# Calculated formation energy and shear modulus across crystals of two elements

The table below lists formation energy and shear modulus for 8 crystals of two elements, all calculated with SevenNet-l3i5+D3(BJ) in SevenNet.

| crystal | structure | formation energy (eV/atom) | shear modulus (GPa) |
|---|---|---|---|
| SrO | rock salt | -2.867 | 57.48 |
| ZnO | wurtzite | -1.450 | 37.18 |
| MoS2 | P6_3/mmc | -1.013 | 28.56 |
| WS2 | P6_3/mmc | -0.966 | 28.60 |
| PBr3 | P6_3 | -0.575 | 4.01 |
| Sb2Se3 | R-3m | -0.286 | 20.68 |
| NaN3 | R-3m | -0.234 | 7.20 |
| InAs | zinc blende | -0.170 | 20.24 |

For most of these crystals, a higher shear modulus goes along with a lower formation energy. The tendency does not hold for InAs and PBr3. The shear modulus is 20.24 GPa for InAs and 4.01 GPa for PBr3, while the formation energy is -0.170 eV/atom and -0.575 eV/atom respectively, so the formation energy of InAs is higher.